For 8 crystals of four elements, the mean nearest-neighbour distance and density given below were calculated with MACE-MPA-0 using MACE 0.3.16. Mean atomic mass is fixed by the formula and needs no calculation.

| crystal | mean atomic mass (u) | mean nearest-neighbour distance (Å) | density (g/cm³) |
|---|---|---|---|
| Ba2VSiS6 (P-3m1) | 54.60 | 2.5418 | 4.0 |
| Al2GaBN4 (Aem2) | 23.82 | 1.7368 | 4.1 |
| In3SbAsP (Imm2) | 95.35 | 2.6769 | 5.2 |
| KYPdO3 (Imm2) | 47.07 | 2.1628 | 5.4 |
| ZnCd2SnO4 (Pmm2) | 59.11 | 2.0974 | 5.9 |
| Ti3TaSi3Ge (Pmm2) | 60.18 | 2.5841 | 6.6 |
| La2CdGeO6 (P4/mmm) | 55.89 | 2.1175 | 6.9 |
| Ta2Co3IrRu2 (C2/m) | 116.63 | 2.6669 | 14.1 |

Crystals with a higher mean atomic mass generally have a larger mean nearest-neighbour distance. Although the mean atomic mass of ZnCd2SnO4 is higher than that of Ba2VSiS6 (59.11 u against 54.60 u), its mean nearest-neighbour distance is smaller (2.0974 Å against 2.5418 Å).